### Crystals of space group C2 that contain oxygen: calculated mean nearest-neighbour distance and density

For 11 crystals of space group C2 that contain oxygen, we calculated the mean nearest-neighbour distance and density with SevenNet-l3i5, using SevenNet 0.13.0, and the results are collected in the table below. Unlike the other columns, the mean atomic mass comes from the formula rather than from the calculations.

| crystal | mean nearest-neighbour distance (Å) | mean atomic mass (u) | density (g/cm³) |
|---|---|---|---|
| LuYSi2O7 | 1.751 | 39 | 5.00 |
| V2MnCuO7 | 1.783 | 30 | 3.81 |
| V2MnFeO7 | 1.823 | 30 | 3.74 |
| Li2TaNbO6 | 2.004 | 38 | 5.03 |
| K6TaNbO16 | 1.861 | 32 | 3.29 |
| Zr2HfTiS6O2 | 2.217 | 53 | 3.87 |
| K2TaNbO6 | 2.126 | 45 | 4.52 |
| SiC3O8 | 1.392 | 16 | 2.92 |
| Ti2GeO6 | 1.784 | 29 | 2.65 |
| Na2TaNbO6 | 2.064 | 42 | 4.90 |
| Li4GeCO6 | 1.658 | 17 | 2.79 |

The mean nearest-neighbour distance ranges from 1.392 Å for SiC3O8 up to 2.217 Å for Zr2HfTiS6O2. As a rule, though not without exceptions, a higher mean atomic mass goes along with a larger mean nearest-neighbour distance in this set. An exception is LuYSi2O7: its mean atomic mass is higher than that of V2MnFeO7 (39 u against 30 u), yet its mean nearest-neighbour distance is smaller (1.751 Å against 1.823 Å). In the series Li2TaNbO6 2.004 Å, Na2TaNbO6 2.064 Å, K2TaNbO6 2.126 Å, where one element is replaced by the next one down its group, the mean nearest-neighbour distance rises at each step.